Each row of the table is one of 6 films with (11-20) faces, and the columns give the minimum direct gap, electron affinity and ionisation energy. These numbers were not measured but calculated, with PBEsol in CP2K. These calculations did not relax the structures themselves. The structures had already been relaxed with PBE.

| crystal | crystal structure | film | minimum direct gap (eV) | electron affinity (eV) | ionisation energy (eV) |
|---|---|---|---|---|---|
| YAlO3(11-20) | R-3c | 5.3 Å | 3.921 | 2.414 | 6.318 |
| MgSiO3(11-20) | R3c | 9.8 Å | 3.162 | 3.584 | 6.746 |
| LiCuHBr(11-20) | R3m | 7.5 Å | 2.319 | 2.795 | 5.114 |
| Al3GaPN3(11-20) | P3m1 | 8.2 Å | 0.979 | 3.627 | 4.605 |
| ScAlGaN3(11-20) | P3m1 | 7.6 Å | 0.842 | 3.360 | 4.202 |
| Ge3Sn(11-20) | R3m | 8.5 Å, H-capped | 0.735 | 3.850 | 4.458 |

The minimum direct gap spans a range from 0.735 eV for Ge3Sn(11-20) up to 3.921 eV for YAlO3(11-20). These are the smallest and largest values in the table. In this table, a higher ionisation energy mostly comes with a larger minimum direct gap. We should read this as a tendency, since not every pair of crystals follows it. We can see an exception when we compare MgSiO3(11-20) with YAlO3(11-20). MgSiO3(11-20) has the higher ionisation energy (6.746 eV against 6.318 eV), and yet its minimum direct gap of 3.162 eV is smaller than the 3.921 eV of YAlO3(11-20).